**The formation energy and density of states at the Fermi level of crystals of space group R-3m that contain phosphorus**

We calculated the formation energy and density of states at the Fermi level for 7 crystals of space group R-3m that contain phosphorus with PBEsol in GPAW 26.7.0, and the results are listed below. You do not need a calculation for the mean atomic mass: it comes straight from the formula.

| crystal | mean atomic mass (u) | formation energy (eV/atom) | DOS at the Fermi level (states/eV per atom) |
|---|---|---|---|
| Zn6As3P | 64.80 | 0.054 | 0.183 |
| Hg6As3P | 145.93 | 0.313 | 0.474 |
| MgSiP2 | 28.58 | -0.275 | 0.389 |
| Al2SbP | 51.67 | -0.174 | 0.358 |
| Al2AsP | 39.96 | -0.301 | 0.319 |
| Al2BiP | 73.48 | -0.107 | 0.404 |
| In2SbP | 95.59 | -0.019 | 0.504 |

The highest formation energy belongs to Hg6As3P (0.313 eV/atom), and the lowest to Al2AsP (-0.301 eV/atom). As a general tendency, the mean atomic mass is higher where the formation energy is higher. The trend is not followed by Zn6As3P and Al2BiP. The formation energy of Zn6As3P is higher (0.054 eV/atom, against -0.107 eV/atom for Al2BiP), while the mean atomic mass of Zn6As3P, at 64.80 u, is lower than the 73.48 u of Al2BiP. In the series Al2AsP -0.301 eV/atom, Al2SbP -0.174 eV/atom, Al2BiP -0.107 eV/atom, one element moves down its group step by step, and the formation energy increases with each step.